The table lists the lattice parameter a and effective hole mass of 13 crystals of space group P3m1, calculated with PBE+D3(BJ) in GPAW. The column for mean atomic mass is derived from the formula alone.

\begin{tabular}{lrrr}
\hline
crystal & a (Å) & mean atomic mass (u) & hole mass (mₑ) \\
\hline
AlGa2Sb3 & 4.340 & 89 & 0.066 \\
CuBiPCl & 3.816 & 85 & 0.535 \\
Al8Te3Se3S2 & 3.814 & 56 & 0.324 \\
Al5Ga3Te2Se3S3 & 3.771 & 58 & 0.319 \\
SnPbS4 & 3.739 & 76 & 0.794 \\
Sn3Se2S4 & 3.720 & 71 & 0.684 \\
Sn5Se2S8 & 3.698 & 67 & 0.575 \\
Al8Se5S3 & 3.664 & 44 & 0.494 \\
ZrSnS4 & 3.648 & 56 & 0.808 \\
Mo4Te3Se5 & 3.353 & 97 & 1.195 \\
YAlO3 & 3.320 & 33 & 1.325 \\
WMoTe2S2 & 3.313 & 100 & 0.858 \\
W2Se3S & 3.245 & 106 & 0.776 \\
\hline
\end{tabular}

Of all entries, AlGa2Sb3 has the largest lattice parameter a, 4.340 Å, and W2Se3S the smallest, 3.245 Å. The lattice parameter a generally runs against the effective hole mass: a larger effective hole mass mostly comes with a smaller lattice parameter a. Compare SnPbS4 and Al8Se5S3: the effective hole mass is 0.794 mₑ for SnPbS4 and 0.494 mₑ for Al8Se5S3, yet the lattice parameter a of SnPbS4, 3.739 Å, is larger than that of Al8Se5S3, 3.664 Å. The tendency also fails for Mo4Te3Se5 relative to W2Se3S: despite a larger effective hole mass (1.195 mₑ against 0.776 mₑ), Mo4Te3Se5 shows a larger lattice parameter a, namely 3.353 Å against 3.245 Å.